## Crystals that contain scandium: mean nearest-neighbour distance, minimum direct gap, formation energy and density

The following table gives mean nearest-neighbour distance, minimum direct gap, formation energy and density for 10 crystals that contain scandium. Each value is a calculated one. The method is PBEsol, and the program is Quantum ESPRESSO.

```
crystal                mean nearest-neighbour distance (Å)  minimum direct gap (eV)  formation energy (eV/atom)  density (g/cm³)
KScS2 (R-3m)                                         2.717                    2.426                       -1.82              2.8
MgSc2O4 (spinel)                                     2.048                    3.885                       -3.37              3.6
Sc2O3 (R3m)                                          2.040                    3.596                       -3.51              3.8
ScAl2GaN4 (Cm)                                       1.921                    3.236                       -1.27              4.0
Ca2ScNbO6 (P4/mmm)                                   2.096                    1.418                       -3.06              4.1
YSc2GaN4 (I-4m2)                                     2.222                    0.545                       -1.43              5.4
Ba2ScNbO6 (P4/mmm)                                   2.179                    0.676                       -3.17              6.1
ScBiO3 (P4mm)                                        2.053                    2.252                       -2.34              7.1
ScRhTe (half-Heusler)                                2.702                    0.527                       -1.09              7.5
ScAlBi2O6 (P4/mmm)                                   2.060                    1.022                       -2.10              8.2
```

Of all crystals here, MgSc2O4 has the largest minimum direct gap, with 3.885 eV. At the other end is ScRhTe, with 0.527 eV. In most cases, a higher density comes with a smaller minimum direct gap.

Sc2O3 and KScS2 go against this trend. Sc2O3 has the higher density of the two, 3.8 g/cm³ against 2.8 g/cm³. Yet its minimum direct gap is larger: 3.596 eV against 2.426 eV. This is not the only exception. For ScBiO3 and YSc2GaN4, the density is 7.1 g/cm³ and 5.4 g/cm³, so ScBiO3 has the higher density. The minimum direct gap is 2.252 eV for ScBiO3 and 0.545 eV for YSc2GaN4, so the minimum direct gap of ScBiO3 is larger.